# Volumes per atom computed for crystals of space group P4/mmm that contain chlorine

For 17 crystals of space group P4/mmm that contain chlorine, the volumes per atom were calculated with PBE in VASP and collected in the table below. The mean atomic mass came from the formula alone and needed no calculation.

```
crystal      mean atomic mass (u)  volume per atom (Å³)
Er4Cl                         141                 36.80
Hg3PdBr3Cl2                   113                 33.96
WTe3Cl2                       106                 46.67
Cs2GeCl                        93                 39.05
HoAuCl4                        84                 37.58
SnBr4Cl                        79                 42.51
Li2LuSe2Cl                     64                 28.06
ScPtCl4                        64                 21.36
RbHfCl5                        63                 24.72
Zn2Cl                          55                 22.41
Ti2Cl                          44                 16.68
SrMgCl4                        42                 25.29
ScCl                           40                 17.48
Ca3Cl2                         38                 35.51
TiCl2F                         34                 21.40
SiCl                           32                 19.50
Al5Cl2                         29                 21.36
```

A larger volume per atom mostly went together with a higher mean atomic mass. The tendency did not hold for Ca3Cl2 and ScPtCl4. With a larger volume per atom (35.51 Å³ against 21.36 Å³), Ca3Cl2 nevertheless had the lower mean atomic mass of the two (38 u against 64 u).